### Calculated surface energy and work function of films with (010) faces

This page gives calculated surface energy and work function for 8 films with (010) faces. The calculations were done in Quantum ESPRESSO 7.5 at the PBEsol level.

\begin{tabular}{lrrrr}
\hline
crystal & crystal structure & film & surface energy (J/m²) & work function (eV) \\
\hline
AgAu3(010) & C2/m & 4.3 Å & 1.288 & 5.1 \\
TiSi2(010) & Fddd & 10.2 Å & 2.194 & 4.7 \\
NiCu5(010) & C2/m & 3.8 Å & 2.002 & 4.7 \\
Pt2Si(010) & Pnma & 7.3 Å & 1.815 & 5.0 \\
Ge2Sn3Pb(010) & Imm2 & 6.7 Å & 0.635 & 4.5 \\
NbW3(010) & Cmmm & 4.5 Å & 3.221 & 4.7 \\
Al3Cu(010) & R-3m & 7.0 Å & 1.158 & 4.2 \\
TiIrO4(010) & Cmmm & 9.7 Å & 1.008 & 5.8 \\
\hline
\end{tabular}

The largest work function in the table belongs to TiIrO4(010) (5.8 eV), the smallest work function to Al3Cu(010) (4.2 eV). We see no clear connection between the work function and the surface energy here.